The table below lists band gaps for 7 crystals with the fluorite structure that contain oxygen, calculated with LDA in FLEUR MaX-R8.1. Structural relaxation was done beforehand with PBEsol. Unlike the other columns, the mean atomic mass is taken from the formula rather than calculated.

```
crystal	mean atomic mass (u)	band gap (eV)
HfO2	70.2	3.62
ZrO2	41.1	3.28
CeO2	57.4	1.97
SiO2	20.0	1.81
TiO2	26.6	1.03
RuO2	44.4	0.59
PrO2	57.6	0.00
```

In this table I see no clear relation between band gap and mean atomic mass. When one element is replaced by the next one down its group, the band gap goes up every time: TiO2 1.03 eV, ZrO2 3.28 eV, HfO2 3.62 eV.